# Volume per atom, formation energy and density of crystals that contain bismuth

We calculated the volume per atom, formation energy and density of 14 crystals that contain bismuth with SevenNet-0, using SevenNet 0.13.0, and collect the values below. The mean atomic mass listed here is derived from the formula rather than calculated.

| crystal | structure | volume per atom (Å³) | formation energy (eV/atom) | mean atomic mass (u) | density (g/cm³) |
|---|---|---|---|---|---|
| KBiTe2 | R-3m | 38.09 | −0.6587 | 125.8 | 5.485 |
| KMgBi | P4/nmm | 35.30 | −0.4846 | 90.8 | 4.271 |
| BaLiBi | P-6m2 | 34.28 | −0.8700 | 117.8 | 5.704 |
| Ba2AgAuBi2 | P-6m2 | 34.21 | −0.7567 | 166.2 | 8.069 |
| In6BiSbAs2P2 | C2 | 31.12 | −0.1325 | 102.6 | 5.476 |
| Y4NbBi2SbSe14 | C2/m | 28.49 | −0.9574 | 95.2 | 5.547 |
| Gd2GaAu2Bi | P-6m2 | 23.82 | −0.7275 | 164.5 | 11.470 |
| TaBiO4 | Cmmm | 14.57 | −2.1540 | 75.7 | 8.620 |
| GaBiO3 | P6_3/mmc | 13.85 | −1.4893 | 65.3 | 7.837 |
| Sn4BiSb3O14 | R-3m | 13.72 | −1.4355 | 57.9 | 7.002 |
| LiPd2BiO4 | P4/nmm | 13.54 | −1.0506 | 61.6 | 7.554 |
| LaAl2BiO6 | P-3m1 | 13.45 | −2.5409 | 49.8 | 6.147 |
| Sc2GaBiO6 | Cm | 12.21 | −2.4824 | 46.5 | 6.317 |
| LaSc2Al2Bi3O12 | P-4 | 12.13 | −2.4984 | 55.1 | 7.542 |

No crystal in the table exceeds the volume per atom of KBiTe2, and none falls below that of LaSc2Al2Bi3O12. The table shows a tendency for the volume per atom to rise along with the formation energy. Compare LiPd2BiO4 and TaBiO4: the formation energy is −1.0506 eV/atom for LiPd2BiO4 and −2.1540 eV/atom for TaBiO4, while the volume per atom is 13.54 Å³ and 14.57 Å³. Against the tendency, the volume per atom of LiPd2BiO4 is smaller. Averaged over the 7 crystals that contain oxygen, the volume per atom is 13.35 Å³. The remaining crystals average 32.19 Å³.